The table lists mean nearest-neighbour distance, formation energy and static permittivity for 7 crystals of space group C2 that contain oxygen, calculated with r2SCAN in the unnamed plane-wave code. Mean atomic mass needs no calculation. The formula fixes it.

| crystal | mean atomic mass (u) | mean nearest-neighbour distance (Å) | formation energy (eV/atom) | static relative permittivity |
|---|---|---|---|---|
| Y2TaNbO8 | 48.30 | 1.96 | -3.517 | 19 |
| Lu4SO5 | 81.19 | 2.20 | -3.495 | 17 |
| Y2ScCu2AgO6 | 46.14 | 1.97 | -2.540 | 12 |
| Ga3AsP2O12 | 29.89 | 1.62 | -2.092 | 6 |
| SiGeSn2O8 | 38.84 | 1.73 | -1.903 | 6 |
| SiGe2SnO8 | 35.00 | 1.71 | -1.981 | 5 |
| Si3SnO8 | 27.58 | 1.64 | -2.612 | 5 |

Where the mean atomic mass is higher, the static permittivity is usually higher too. Counterexample: Lu4SO5, mean atomic mass 81.19 u, static permittivity 17, against Y2TaNbO8, mean atomic mass 48.30 u, static permittivity 19. The mean atomic mass is higher for Lu4SO5, the static permittivity lower.

The calculations leave open whether all of these crystals can be made. A few exist only on paper.